We ran PBEsol calculations in Quantum ESPRESSO 7.5 for 9 films that contain thallium. The table gives the resulting surface energy and work function for each of them.

```
crystal        crystal structure    film  surface energy (J/m²)  work function (eV)
NaTl(001)                  Fd-3m  15.0 Å                   0.41                 3.1
BaMg2Tl(110)             Heusler   5.4 Å                   0.43                 2.4
TlCu2Se2(100)             I4/mmm   7.6 Å                   0.45                 5.0
TlNi2Se2(101)             I4/mmm  11.0 Å                   0.47                 4.9
TlBiS2(11-20)               R-3m   6.1 Å                   0.61                 4.2
VTl2CS(11-20)              P-6m2   5.2 Å                   0.63                 3.9
BaTl2(10-11)            P6_3/mmc   8.0 Å                   0.66                 3.2
LaTl3(111)            Cu3Au type   8.3 Å                   0.75                 3.6
YMgTl(10-10)               P-62m   6.5 Å                   1.28                 3.3
```

At the top of the range, the work function of TlCu2Se2(100) is largest, at 5.0 eV. At the bottom sits BaMg2Tl(110), with 2.4 eV. The work function does not follow the surface energy in any obvious way here.